### Computed Young's modulus, bulk modulus and volume per atom for crystals that contain molybdenum

The table lists the Young's modulus, bulk modulus and volume per atom of 10 crystals that contain molybdenum, calculated with MACE-MPA-0+D3(BJ) in MACE 0.3.16. Only the chemical formula is needed for the mean atomic mass, so it is not a result of the calculations.

| crystal | structure | Young's modulus (GPa) | bulk modulus (GPa) | volume per atom (Å³) | mean atomic mass (u) |
|---|---|---|---|---|---|
| MoTeSe | P-6m2 | 66.93 | 48.27 | 22.3 | 100.8 |
| WMoTe2S2 | P-6m2 | 74.59 | 43.61 | 20.8 | 99.9 |
| WMo2Se6 | Cm | 88.51 | 59.27 | 20.3 | 94.4 |
| WMoSe3S | P3m1 | 87.78 | 55.69 | 19.7 | 91.5 |
| W2MoSeS5 | Cm | 116.00 | 70.07 | 18.1 | 78.1 |
| W4MoS10 | Cm | 97.02 | 61.51 | 17.6 | 76.8 |
| Mo3Te2S4 | Cm | 96.01 | 64.80 | 19.5 | 74.6 |
| MoSeS | P-3m1 | 94.33 | 69.21 | 19.0 | 69.0 |
| WMo3TeS7 | P3m1 | 95.20 | 64.36 | 18.4 | 68.6 |
| WMoS4 | P-6m2 | 105.37 | 72.44 | 17.9 | 68.0 |

Of the crystals listed, WMoS4 has the highest bulk modulus (72.44 GPa) and WMoTe2S2 the lowest (43.61 GPa). As a tendency, the bulk modulus is higher for the crystals with a higher Young's modulus. W4MoS10 does not follow this tendency: its Young's modulus is higher than that of MoSeS (97.02 GPa compared with 94.33 GPa), yet its bulk modulus is lower (61.51 GPa compared with 69.21 GPa). Crystals that contain tellurium, 4 in this table, reach a mean bulk modulus of 55.26 GPa. The remaining crystals have a mean of 64.70 GPa.